**Calculated linear thermal expansion coefficient at 300 K and Debye temperature for crystals of space group Pmmm that contain boron**

These 8 crystals of space group Pmmm that contain boron are listed with their linear thermal expansion coefficient at 300 K and Debye temperature, which we calculated with PBEsol in Quantum ESPRESSO 7.5. No calculation is needed for the mean atomic mass, since the formula fixes it.

| crystal | linear thermal expansion at 300 K (×10⁻⁶/K) | elastic Debye temperature (K) | mean atomic mass (u) |
|---|---|---|---|
| MgScB4 | 7 | 1099.54 | 18.8 |
| YScB4 | 6 | 916.20 | 29.5 |
| YZrB4 | 5 | 876.28 | 37.2 |
| HfAlB4 | 8 | 696.46 | 41.5 |
| ScHfB4 | 5 | 849.23 | 44.4 |
| HfTiB4 | 5 | 875.95 | 44.9 |
| HfNbB4 | 5 | 788.98 | 52.4 |
| HfTaB4 | 6 | 699.23 | 67.1 |

The highest Debye temperature belongs to MgScB4, at 1099.54 K, and the lowest Debye temperature to HfAlB4, at 696.46 K. A higher Debye temperature usually comes with a lower mean atomic mass here, with some exceptions. Take HfTiB4 and HfAlB4: the Debye temperature is higher for HfTiB4 (875.95 K against 696.46 K), but the mean atomic mass is higher (44.9 u against 41.5 u). For the 5 crystals that contain hafnium, the mean Debye temperature comes to 781.97 K. The others average 964.01 K. Same Debye temperature roughly, 696.46 K for HfAlB4 and 699.23 K for HfTaB4, but a clear gap in mean atomic mass, 41.5 u against 67.1 u.